**Computed values of densities of states near the Fermi level for crystals of space group Cm**

The following values of densities of states near the Fermi level were obtained from PBEsol calculations in Quantum ESPRESSO 7.5 for 10 crystals of space group Cm. The mean atomic mass is not a result of the calculations, but follows directly from the formula.

```
crystal     mean atomic mass (u)  DOS within 0.2 eV of the Fermi level (states/eV per atom)
Ta2NbN3                       83                                                      0.055
Ti3NbCN3                      36                                                      0.376
Hf2NbW2N5                     89                                                      0.299
SiGe3Pb2                     110                                                      0.111
Al2B3SbN4                     26                                                      0.137
Zr5Se3S                       81                                                      0.649
Ta2W3CN4                      98                                                      0.348
AlB3AsN3                      22                                                      0.176
AlGa3Sb2N2                    63                                                      0.212
Ga3InSbN3                     61                                                      0.175
```

Knowing the density of states near the Fermi level of a crystal in this table gives no clear indication of its mean atomic mass.

It should be borne in mind that such calculations do not establish whether every one of these crystals can be made. Some are known only on paper.